The distance to the site's neighbours and change in volume per atom of rhenium-doped crystals as calculated

Calculations with PBEsol in Quantum ESPRESSO 7.5 supply the distance to the site's neighbours and change in volume per atom of 6 rhenium-doped crystals, and the table collects the results.

```
crystal  crystal structure                      defect  mean distance to neighbours (Å)  change in volume (%)
LiTaO3                 R3c  Re-doped, cell of 40 atoms                           2.1050                -0.502
MoSi2               P6_222  Re-doped, cell of 27 atoms                           2.6078                -0.173
InP            zinc blende  Re-doped, cell of 32 atoms                           2.2861                -1.666
AlRu2Mo            Heusler  Re-doped, cell of 32 atoms                           2.6159                -0.096
KNbO3                  R3m  Re-doped, cell of 35 atoms                           1.9224                -2.271
HfO2              P4_2/nmc  Re-doped, cell of 48 atoms                           2.0064                -1.052
```

On the whole, the change in volume per atom and the distance to the site's neighbours rise together: where the change in volume per atom is larger, the distance to the site's neighbours is mostly larger too, with some exceptions. Compare Re-doped LiTaO3 with Re-doped InP: Re-doped LiTaO3 has the larger change in volume per atom, -0.502 % against -1.666 %, while its distance to the site's neighbours of 2.1050 Å is smaller than the 2.2861 Å of Re-doped InP. A mean distance to the site's neighbours of 2.0113 Å is found for the 3 crystals that contain oxygen, against 2.5033 Å for all the rest. The distance to the site's neighbours ranges from 1.9224 Å for Re-doped KNbO3 up to 2.6159 Å for Re-doped AlRu2Mo, so these two crystals mark the smallest and the largest distance to the site's neighbours in the table.